Below are calculated elastic constant C44, shear modulus and elastic constant C33 for 17 crystals that contain aluminium. The values come from MACE-MPA-0 calculations run in MACE.

```
crystal      structure  C44 (GPa)  shear modulus (GPa)  C33 (GPa)
AlInSe3            R32      15.04                18.62      97.11
AlPSe4             I-4      15.72                10.81      28.40
Al2CuB6           R-3m      15.93                50.62     336.39
Al2InSb3          P3m1      18.66                21.52      88.22
Al2CuAg            R3m      32.57                30.25     168.99
Al2B2Sb2AsP        R3m      33.16                38.62     142.59
Al5Sb4As           I-4      33.91                26.24      78.75
Al5SbAs4         I-4m2      44.41                31.59     103.29
AlGaPN            P3m1      45.37                46.59     206.04
LiAlO2        P4_12_12      62.56                53.75     168.84
TiAlCuAg          P4mm      81.62                49.41     145.79
AlCu9Pt2        P4/mmm      85.96                50.19     163.40
Al4CoPtRh2      P4/mmm      96.69                73.17     229.91
NbAl            P4/mmm     102.76                44.89     242.83
AlGaO3             R32     104.98               116.79     372.55
TiAlCo6         P4/mmm     118.67                55.30     183.28
Al2Fe6C         P4/mmm     138.13                92.84     230.21
```

AlGaO3 marks the upper end of the elastic constant C33 range with 372.55 GPa, and AlPSe4 the lower end with 28.40 GPa. A higher elastic constant C33 mostly goes with a higher shear modulus. The trend does not hold for NbAl compared with LiAlO2. With an elastic constant C33 of 242.83 GPa against 168.84 GPa, NbAl still has the lower shear modulus, 44.89 GPa against 53.75 GPa. The 4 crystals that contain antimony have a mean elastic constant C33 of 103.21 GPa. For the others, the mean is 197.98 GPa.